The transverse speed of sound, elastic constant C12, lattice parameter a and elastic constant C44 of crystals of space group P-31m that contain oxygen

The table covers 8 crystals of space group P-31m that contain oxygen. For each one it lists the transverse speed of sound, elastic constant C12, lattice parameter a and elastic constant C44, as calculated in VASP with r2SCAN.

| crystal | transverse speed of sound (km/s) | C12 (GPa) | a (Å) | C44 (GPa) |
|---|---|---|---|---|
| SrNi2O6 | 2.90 | 108 | 4.803 | 44.1 |
| CaAs2O6 | 4.05 | 127 | 4.848 | 56.1 |
| CdAs2O6 | 3.45 | 151 | 4.853 | 46.4 |
| SrAs2O6 | 3.69 | 115 | 4.877 | 50.8 |
| PbAs2O6 | 3.09 | 118 | 4.895 | 47.0 |
| SrPd2O6 | 2.53 | 109 | 5.175 | 37.1 |
| SrPt2O6 | 2.21 | 125 | 5.271 | 36.9 |
| PbSb2O6 | 2.66 | 118 | 5.318 | 41.2 |

A higher transverse speed of sound usually goes with a smaller lattice parameter a in this table. This is a tendency, and it has exceptions. A counterexample is SrAs2O6, which has a higher transverse speed of sound than SrNi2O6 (3.69 km/s against 2.90 km/s) and still a lattice parameter a that is larger (4.877 Å against 4.803 Å). Going down a group changes one element at a time in SrNi2O6 4.803 Å, SrPd2O6 5.175 Å, SrPt2O6 5.271 Å, and the lattice parameter a increases at every step. If we sort the table by lattice parameter a, PbSb2O6 comes out on top with 5.318 Å and SrNi2O6 at the bottom with 4.803 Å. The mean lattice parameter a is 4.868 Å for the 4 crystals that contain arsenic and 5.142 Å for all the others.